The rows hold 9 crystals of four elements. Their maximum atomic spin moment, formation energy, band gap on the k-point mesh and volume per atom are calculated values, obtained with PBE+U in VASP 6.6.1. A gap below 0.1 eV counts as zero.

| crystal | structure | max. spin moment of an atom (μB) | formation energy (eV/atom) | gap on the k-point mesh (eV) | volume per atom (Å³) |
|---|---|---|---|---|---|
| GdGa8Cu2Rh2 | Fmmm | 6.93 | −0.39 | 0.0 | 16.17 |
| NiAgSnO4 | Imma | 1.69 | −1.30 | 0.0 | 12.92 |
| Rb2K2Co3O5 | P-1 | 2.61 | −1.35 | 1.5 | 17.34 |
| CrTl2O2F | P-3m1 | 3.04 | −1.68 | 0.1 | 15.50 |
| NaLiCrO3 | P1 | 2.14 | −2.12 | 1.0 | 9.95 |
| Sr3Mn2SbO8 | Pmm2 | 3.66 | −2.48 | 0.0 | 13.63 |
| Na2MnTl3F9 | Pmc2_1 | 2.98 | −2.50 | 1.3 | 17.38 |
| VPbB3O7 | Cmme | 1.91 | −2.59 | 2.0 | 9.68 |
| Ba4TaFeO8 | Cmmm | 4.29 | −3.04 | 2.3 | 16.12 |

Sort the rows by band gap on the k-point mesh, and the formation energy mostly falls. Rb2K2Co3O5 and Sr3Mn2SbO8 go against this. Rb2K2Co3O5 has the larger band gap on the k-point mesh (1.5 eV against 0.0 eV) but the higher formation energy (−1.35 eV/atom against −2.48 eV/atom).